Values of effective hole mass and minimum direct gap for crystals that contain cadmium

Calculations with PBE in CP2K yield the effective hole mass and minimum direct gap of the 7 crystals that contain cadmium in the table. The calculations start from structures relaxed earlier with PBEsol. Unlike the other columns, the mean atomic mass is fixed by the formula alone.

| crystal | structure | hole mass (mₑ) | mean atomic mass (u) | minimum direct gap (eV) |
|---|---|---|---|---|
| CdSe | P6_3mc | 0.16 | 95.69 | 0.59 |
| ZnCd6Te6S | Cm | 0.16 | 109.82 | 0.68 |
| CdTe | P6_3mc | 0.16 | 120.00 | 0.75 |
| AlInCdO4 | R3m | 2.58 | 45.46 | 1.16 |
| CdPbSe2 | Cm | 0.68 | 119.39 | 1.23 |
| CdPbS2 | Cm | 0.94 | 95.93 | 1.34 |
| MgCdW2O8 | P2 | 2.22 | 52.70 | 3.24 |

On the whole, the effective hole mass rises with the minimum direct gap, though not in every case. An exception is CdPbS2: its minimum direct gap is larger than that of AlInCdO4 (1.34 eV against 1.16 eV), yet its effective hole mass is smaller (0.94 mₑ against 2.58 mₑ).